The table below lists the defect formation energy and density of states near the Fermi level of 9 point defects in crystals that contain chromium, which I calculated with r2SCAN in the unnamed plane-wave code.

| crystal | crystal structure | defect | defect formation energy (eV) | DOS within 0.4 eV of the Fermi level (states/eV per atom) |
|---|---|---|---|---|
| Nb2Cr2CN | P2_1/m | H interstitial, cell of 25 atoms | 0.12 | 0.4 |
| Cr2Tl | I4/mmm | Tl vacancy, cell of 26 atoms | 0.42 | 0.8 |
| Cr3B2 | P4/mbm | H interstitial, cell of 31 atoms | 0.80 | 0.7 |
| CrMo3N4 | P-6m2 | H interstitial, cell of 33 atoms | 1.60 | 0.5 |
| CrMo3C2N2 | P-6m2 | C vacancy, cell of 31 atoms | 1.64 | 0.5 |
| CrAl | P4/nmm | Al vacancy, cell of 31 atoms | 2.60 | 0.6 |
| CrB | Cmcm | Cr-on-B antisite, cell of 24 atoms | 4.19 | 0.6 |
| CrAg2O2 | P-3m1 | O vacancy, cell of 34 atoms | 4.30 | 0.3 |
| HfCr2 | P6_3/mmc | Hf vacancy, cell of 35 atoms | 5.69 | 1.0 |

The density of states near the Fermi level ranges from 0.3 states/eV per atom for the O vacancy in CrAg2O2 to 1.0 states/eV per atom for the Hf vacancy in HfCr2. Defect formation energy and density of states near the Fermi level do not appear to be related in any obvious way here. Averaged over the 3 crystals that contain nitrogen, the density of states near the Fermi level is 0.5 states/eV per atom, against 0.7 states/eV per atom for the rest. The defect energies apply to neutral defects and to atoms exchanged with the pure elements.